Take 18 crystals of space group R3m that contain carbon. Their Fermi velocity and lattice parameter c, as listed below, were obtained from PBEsol calculations in CP2K.

| crystal | mean Fermi velocity (×10⁵ m/s) | c (Å) |
|---|---|---|
| HfVSiC | 2.92 | 19.3094 |
| TiNbC | 3.35 | 14.5119 |
| NbSiC2 | 3.45 | 16.6726 |
| WSiC2 | 3.49 | 16.7589 |
| TiMoSiC | 3.56 | 19.2332 |
| TaVSiC | 3.61 | 19.4160 |
| TaMoSiC | 3.92 | 19.5707 |
| TaSiC2 | 3.93 | 16.5647 |
| TiWSiC | 3.99 | 19.3542 |
| HfNbC | 3.99 | 15.1843 |
| TiNbSiC | 4.29 | 19.8609 |
| TaWSiC | 4.45 | 19.6387 |
| NbVCO | 4.61 | 15.3437 |
| TaNbSiC | 5.21 | 19.7159 |
| TiMoCN | 5.43 | 14.9955 |
| GePb2C | 5.67 | 21.0873 |
| TiWCN | 6.38 | 14.9563 |
| Si2GeC | 8.35 | 18.2564 |

In the table, Si2GeC has the highest Fermi velocity. That value is 8.35 ×10⁵ m/s. At the other end sits HfVSiC, with 2.92 ×10⁵ m/s. Put the lattice parameter c next to the Fermi velocity. No clear pattern shows up in this set. HfNbC and TiWCN almost match in lattice parameter c: 15.1843 Å against 14.9563 Å. In Fermi velocity they differ clearly: 3.99 ×10⁵ m/s against 6.38 ×10⁵ m/s.